The elastic constant C11 and bulk modulus of crystals of three elements

In this table you will find 10 crystals of three elements. I computed their elastic constant C11 and bulk modulus with PBEsol, running VASP 6.6.1.

| crystal | C11 (GPa) | bulk modulus (GPa) |
|---|---|---|
| TiNbC2 (P4/mmm) | 575 | 296 |
| LuInN2 (I4_1/amd) | 302 | 179 |
| TiSi2C3 (P3m1) | 385 | 198 |
| BaAlGe (P-6m2) | 109 | 48 |
| Zr2TiN3 (I4/mmm) | 489 | 267 |
| BaPH (R3m) | 67 | 36 |
| Zn2BeS3 (P3m1) | 141 | 83 |
| Li3NbO4 (I-42m) | 87 | 64 |
| CaTaO3 (cubic perovskite) | 429 | 203 |
| LaCdHg2 (Heusler) | 90 | 69 |

If we sort the table by bulk modulus, BaPH comes at one end with 36 GPa and TiNbC2 at the other with 296 GPa. On the whole, crystals with a higher elastic constant C11 also have a higher bulk modulus, though the rule is not strict. Not every pair fits. For BaAlGe and Li3NbO4 the elastic constant C11 is 109 GPa and 87 GPa, the bulk modulus 48 GPa and 64 GPa, so BaAlGe has the lower bulk modulus in spite of its higher elastic constant C11.